Crystals of space group P-3m1: degree of spin polarisation near the Fermi level, maximum atomic spin moment and lattice parameter a

Listed below are the degree of spin polarisation near the Fermi level, maximum atomic spin moment and lattice parameter a of 8 crystals of space group P-3m1. The numbers come from calculations with r2SCAN+rVV10 as the method and the unnamed code as the code.

```json
[
  {"crystal": "Ga2Fe2Te5", "degree of spin polarisation (%)": 63.20, "max. spin moment of an atom (μB)": 3.4, "a (Å)": 4.072},
  {"crystal": "BaEuSi4", "degree of spin polarisation (%)": 28.74, "max. spin moment of an atom (μB)": 6.7, "a (Å)": 4.012},
  {"crystal": "CrTe2", "degree of spin polarisation (%)": 29.57, "max. spin moment of an atom (μB)": 3.0, "a (Å)": 3.831},
  {"crystal": "Ga2Fe2Se5", "degree of spin polarisation (%)": 90.53, "max. spin moment of an atom (μB)": 3.6, "a (Å)": 3.795},
  {"crystal": "VSnSe4", "degree of spin polarisation (%)": 73.78, "max. spin moment of an atom (μB)": 1.4, "a (Å)": 3.669},
  {"crystal": "CrGa2S4", "degree of spin polarisation (%)": 76.84, "max. spin moment of an atom (μB)": 3.5, "a (Å)": 3.666},
  {"crystal": "Ga2CoS4", "degree of spin polarisation (%)": 99.99, "max. spin moment of an atom (μB)": 1.1, "a (Å)": 3.582},
  {"crystal": "Ga2Fe2O5", "degree of spin polarisation (%)": 86.09, "max. spin moment of an atom (μB)": 3.7, "a (Å)": 3.117}
]
```

The degree of spin polarisation near the Fermi level spans from 28.74 % for BaEuSi4 to 99.99 % for Ga2CoS4. As a rule, where the lattice parameter a is larger, the degree of spin polarisation near the Fermi level is lower. Ga2Fe2Se5 and CrGa2S4 go against this tendency: Ga2Fe2Se5 has the larger lattice parameter a (3.795 Å against 3.666 Å), yet its degree of spin polarisation near the Fermi level is higher, 90.53 % against 76.84 %. For the 5 crystals that contain gallium, the degree of spin polarisation near the Fermi level averages 83.33 %. The others average 44.03 %.